# Calculated band gap, elastic constant C11, Debye temperature and volume per atom of crystals of space group I-4m2

This table covers 10 crystals of space group I-4m2. For each it gives band gap, elastic constant C11, Debye temperature and volume per atom, as calculated with r2SCAN using VASP 6.6.1.

| crystal | band gap (eV) | C11 (GPa) | elastic Debye temperature (K) | volume per atom (Å³) |
|---|---|---|---|---|
| AlIn4Sb5 | 0.364 | 83.49 | 218.14 | 34.0 |
| In3SbAs2 | 0.000 | 91.93 | 226.73 | 30.7 |
| Ga3SbAs2 | 0.424 | 125.94 | 312.02 | 24.7 |
| AlIn2P3 | 1.788 | 137.52 | 359.14 | 23.8 |
| Al3SbAs2 | 1.488 | 129.64 | 362.43 | 25.0 |
| Ga2InP3 | 1.613 | 149.19 | 386.00 | 22.0 |
| LaNbGe2O8 | 2.847 | 310.36 | 485.42 | 12.7 |
| Al3As2N | 0.657 | 195.00 | 488.00 | 17.7 |
| Si2Ge | 0.745 | 185.10 | 526.69 | 20.9 |
| Al3P2N | 1.254 | 218.81 | 639.43 | 16.5 |

The Debye temperature ranges from 218.14 K for AlIn4Sb5 to 639.43 K for Al3P2N. Most pairs of crystals follow one pattern. The one with the higher elastic constant C11 also has the higher Debye temperature. LaNbGe2O8 and Si2Ge go against this. The elastic constant C11 of LaNbGe2O8 is higher, 310.36 GPa against 185.10 GPa. Yet its Debye temperature is lower, 485.42 K against 526.69 K.